The values in this table are band gaps for 12 crystals that contain hydrogen, calculated in GPAW at the r2SCAN level. For the structures themselves, a relaxation with r2SCAN+D3(BJ) was done first, and these calculations start from it. Unlike the other columns, the mean atomic mass does not depend on the calculations. It is given by the formula.

\begin{tabular}{lrrr}
\hline
crystal & structure & band gap (eV) & mean atomic mass (u) \\
\hline
ZnH6C2 & P2\_1/c & 4.70 & 11 \\
H2SO3 & P1 & 5.82 & 14 \\
ZnSi2H6 & P2\_1/c & 2.79 & 14 \\
CuSnH12N2O6 & P-1 & 1.70 & 14 \\
SiH & P-3m1 & 2.26 & 15 \\
Si2H2O3 & R-3 & 6.95 & 15 \\
HCl & I4mm & 5.94 & 18 \\
H2SeO3 & P1 & 4.84 & 21 \\
ZnGe2H6 & P2\_1/c & 2.84 & 24 \\
Ge2H2O3 & R-3 & 4.93 & 28 \\
CdH2O2 & P-3m1 & 2.26 & 29 \\
TeH2O3 & P1 & 3.93 & 30 \\
\hline
\end{tabular}

For these crystals, knowing the band gap does not help much in guessing the mean atomic mass.